Using the unnamed code at the r2SCAN level, the mean nearest-neighbour distance, minimum direct gap, ionisation energy and electron affinity were worked out for 12 films with (11-20) faces that contain sulfur, as the table shows.

```
crystal               crystal structure                     film  mean nearest-neighbour distance (Å)  minimum direct gap (eV)  ionisation energy (eV)  electron affinity (eV)
ZnS(11-20)                     wurtzite                    3.8 Å                               2.2441                      3.6                     6.6                     2.9
MgZn4SeS4(11-20)                    R3m                    7.7 Å                               2.3015                      3.0                     6.2                     3.3
Be4CdSe2S3(11-20)                   R3m                    5.4 Å                               2.1155                      2.9                     6.4                     3.5
Zn2Cd3Se2S3(11-20)                  R3m                    4.0 Å                               2.3741                      2.6                     6.2                     3.6
Zn7Al7As2P5S7(11-20)                  –  13 Å, As at the surface                               2.3042                      2.4                     6.0                     3.9
Zn3Hg2SeS4(11-20)                   R3m                    4.0 Å                               2.3167                      2.2                     6.0                     3.8
Zn7Al7P5S7N2(11-20)                   –   13 Å, N at the surface                               2.1821                      2.2                     5.5                     3.3
Cd3Hg2Se2S3(11-20)                  R3m                    4.3 Å                               2.4925                      1.9                     5.9                     4.0
Al2CS(11-20)                        R3m                    6.9 Å                               1.9869                      1.5                     4.9                     3.5
GeSnSeS(11-20)                      R3m                    8.0 Å                               2.5455                      1.3                     4.9                     3.8
CdHgTeS(11-20)                      R3m                    6.7 Å                               2.5775                      1.3                     5.6                     4.3
HgGeS(11-20)                       P3m1                    8.9 Å                               2.4918                      1.3                     5.2                     4.4
```

At one end of the range was CdHgTeS(11-20), with a mean nearest-neighbour distance of 2.5775 Å. At the other was Al2CS(11-20), with 1.9869 Å. Where the electron affinity was larger, the mean nearest-neighbour distance was usually larger too. Not every pair followed this tendency. Al2CS(11-20) had the larger electron affinity (3.5 eV against 2.9 eV for ZnS(11-20)), yet its mean nearest-neighbour distance was smaller: 1.9869 Å against 2.2441 Å.